Using the unnamed code, we computed the band gaps of 7 crystals of two elements at the LDA level. The results are listed in the table. The mean atomic mass listed in the table is not a calculated quantity but follows directly from the chemical formula.

| crystal | structure | mean atomic mass (u) | band gap (eV) |
|---|---|---|---|
| TiO2 | baddeleyite | 26.6 | 2.2 |
| SiS2 | Ibam | 30.7 | 2.5 |
| Nb2O5 | C2/c | 38.0 | 2.6 |
| MnBr2 | R-3m | 71.6 | 0.7 |
| TiAu | CsCl type | 122.4 | 0.0 |
| HfGe | CsCl type | 125.6 | 0.0 |
| PtSb2 | Pa-3 | 146.2 | 0.0 |

In general, the mean atomic mass decreases as the band gap increases, so that a larger band gap mostly goes with a lower mean atomic mass. For Nb2O5 and TiO2 the trend is reversed: Nb2O5 has the larger band gap of the two (2.6 eV against 2.2 eV), while its mean atomic mass is higher (38.0 u against 26.6 u).

Band gaps calculated with LDA are usually smaller than measured ones.